I calculated the band gap and net spin moment per atom of 10 sheets that contain chromium with PBE, using VASP, and the values are collected below. I used structures that had been relaxed beforehand with PBEsol.

\begin{tabular}{lrr}
\hline
crystal & band gap (eV) & net moment per atom (μB) \\
\hline
CrNiS2Br2 & 0.000 & 0.458 \\
CrCl3 & 1.894 & 0.750 \\
CrPS4 & 0.706 & 0.500 \\
CrBrO & 0.585 & 1.000 \\
CrFeBr4 & 0.000 & 1.221 \\
Cr2GeSnTe6 & 0.175 & 0.600 \\
CrGeTe3 & 0.197 & 0.599 \\
CrTe2 & 0.000 & 0.793 \\
CrClO & 0.783 & 1.000 \\
CrSnTe3 & 0.164 & 0.600 \\
\hline
\end{tabular}

The net spin moment per atom and the band gap do not appear to be related in any clear way here.